# Bulk modulus and formation energy of crystals of space group I-4m2 that contain oxygen from calculation

The table below collects the calculated bulk modulus and formation energy of 16 crystals of space group I-4m2 that contain oxygen, obtained with MACE-MPA-0+D3(BJ) in MACE 0.3.16.

| crystal | bulk modulus (GPa) | formation energy (eV/atom) |
|---|---|---|
| Mg2Zn3O5 | 130.15 | -2.08 |
| Y2AsPO8 | 138.81 | -2.93 |
| ZrHfO4 | 163.10 | -3.64 |
| ZrGeO4 | 171.04 | -2.59 |
| ScTaO4 | 171.62 | -3.38 |
| LuTaO4 | 175.03 | -3.46 |
| LaNbSi2O8 | 175.27 | -2.97 |
| LaTaSi2O8 | 189.98 | -3.08 |
| YNbSi2O8 | 195.36 | -3.06 |
| Zr2TiSiO8 | 203.18 | -3.32 |
| Hf2SiSnO8 | 205.99 | -2.98 |
| ScNbSi2O8 | 210.17 | -3.05 |
| LuNbSi2O8 | 210.85 | -3.12 |
| ScTaSi2O8 | 214.79 | -3.16 |
| Zr5HfSi2O16 | 242.32 | -3.45 |
| NbAlSi2O8 | 242.60 | -2.83 |

At the top of the range in formation energy stands Mg2Zn3O5 with -2.08 eV/atom, while ZrHfO4, with -3.64 eV/atom, sits at the bottom. Across these crystals, the formation energy does not follow the bulk modulus in any evident way. For the 3 crystals that contain hafnium, the formation energy averages -3.36 eV/atom, whereas the other crystals average -3.00 eV/atom.